Here we collect 6 point defects in crystals that contain gallium and list their maximum shift of a host atom, outward shift of the neighbours and defect formation energy. All values were calculated with PET-OMat-S, using UPET 0.3.1.

```
crystal,crystal structure,defect,max. shift of a host atom (Å),mean outward shift of neighbours (Å),defect formation energy (eV)
Al3Ga3SbAs5,P3m1,"As vacancy (site 1 of 5), cell of 35 atoms",1.10,-0.435,2.86
AlGaIn2N4,Pm,"N vacancy (next to 1 Al, 2 Ga and 1 In), cell of 31 atoms",0.27,0.041,2.45
GaInAsP,P3m1,"As vacancy (site 3 of 3), cell of 35 atoms",0.41,-0.230,1.54
Ga2PN,P3m1,"P vacancy (site 2 of 3), cell of 35 atoms",0.35,-0.146,1.25
Ga3AlAs4,P3m1,"Al-on-Ga antisite (site 2 of 3), cell of 32 atoms",0.01,-0.007,-0.29
GaAlP2,P-4m2,"Al-on-Ga antisite, cell of 32 atoms",0.01,-0.006,-0.42
```

As a rule, the crystals with a larger outward shift of the neighbours have a smaller maximum shift of a host atom, though the rule is not strict. The N vacancy in AlGaIn2N4 and the Al-on-Ga antisite in Ga3AlAs4 run against this: the N vacancy in AlGaIn2N4 has the larger outward shift of the neighbours (0.041 Å against −0.007 Å), yet its maximum shift of a host atom is larger (0.27 Å against 0.01 Å). If we sort the table by outward shift of the neighbours, the N vacancy in AlGaIn2N4 comes out on top with 0.041 Å and the As vacancy in Al3Ga3SbAs5 at the bottom with −0.435 Å. The defect energies assume neutral defects and atoms exchanged with the pure elements.